### Crystals of four elements: calculated elastic constant C33, elastic constant C12 and maximum zone-centre phonon frequency without LO shift

Table 1 gives calculated values of elastic constant C33, elastic constant C12 and maximum zone-centre phonon frequency without LO shift for 9 crystals of four elements. The calculations used MACE-MPA-0 and were run in MACE 0.3.16. The mean atomic mass is not a calculated result. It follows directly from the chemical formula.

```
crystal              C33 (GPa)  C12 (GPa)  max. phonon at Γ, no LO shift (cm⁻¹)  mean atomic mass (u)
Fe3Ni6Si2Ge (P-3m1)        293      149.8                                 277.2                    54
Nb3Co3SiGe2 (P-6)          302      141.6                                 391.3                    70
AlGaCO (R3m)               100      128.1                                 658.6                    31
HfWGeC (R3m)               240      121.0                                 482.4                   112
LiMg6InO8 (P4/mmm)         236      101.0                                 642.0                    25
La2ZnGaNi8 (P-6m2)         229       89.7                                 278.9                    74
Y2Ni3SbCl (R3m)             97       77.8                                 231.2                    73
Al3SbAsP (P3m1)            132       49.2                                 420.5                    51
Ba6GeTeN2 (P-6m2)           43       14.8                                 346.3                   105
```

At 302 GPa, the elastic constant C33 of Nb3Co3SiGe2 is the highest in the set. At 43 GPa, that of Ba6GeTeN2 is the lowest. Crystals with a higher elastic constant C12 tend to have a higher elastic constant C33. A counterexample is found in AlGaCO and LiMg6InO8. With 128.1 GPa against 101.0 GPa, AlGaCO has the higher elastic constant C12. With 100 GPa against 236 GPa, its elastic constant C33 is still lower than that of LiMg6InO8.